Crystals that contain bromine compared by band gaps

For 11 crystals that contain bromine we computed the band gaps at the G0W0@PBE level in VASP 6.6.1. The results are given in the following table. We took structures that had already been relaxed with r2SCAN+D3(BJ). The mean atomic mass needs no calculation of this kind, since the formula fixes it.

| crystal | structure | band gap (eV) | mean atomic mass (u) |
|---|---|---|---|
| TeBr | C2/m | 1.47 | 103.75 |
| PbBr4 | P-43m | 1.50 | 105.36 |
| AuBr | P4_2/ncm | 2.59 | 138.44 |
| HgBr | I4/mmm | 3.03 | 140.25 |
| SrSnBr4 | P4/nmm | 3.75 | 87.66 |
| HgBr2 | Cmc2_1 | 3.79 | 120.13 |
| SrPbBr4 | P4/nmm | 3.82 | 102.41 |
| SnBr4 | P-43m | 4.10 | 87.67 |
| ZrPbBr6 | P312 | 4.48 | 97.23 |
| ZrBr4 | P2/c | 4.74 | 82.17 |
| K2SrH2Br2 | P4/mmm | 5.50 | 46.81 |

Crystals with a higher mean atomic mass tend to have a smaller band gap, though not in every case. One exception is HgBr compared with TeBr: HgBr has the higher mean atomic mass of the two (140.25 u against 103.75 u), yet its band gap is larger (3.03 eV against 1.47 eV). SrPbBr4 is another exception: its mean atomic mass is higher than that of SrSnBr4 (102.41 u against 87.66 u), yet its band gap is larger (3.82 eV against 3.75 eV). For TeBr the mean atomic mass is 103.75 u and for SrPbBr4 it is 102.41 u, which is nearly the same. The band gaps differ clearly, though, at 1.47 eV and 3.82 eV. Looking at the band gap, K2SrH2Br2 comes out on top with 5.50 eV, and TeBr comes last with 1.47 eV.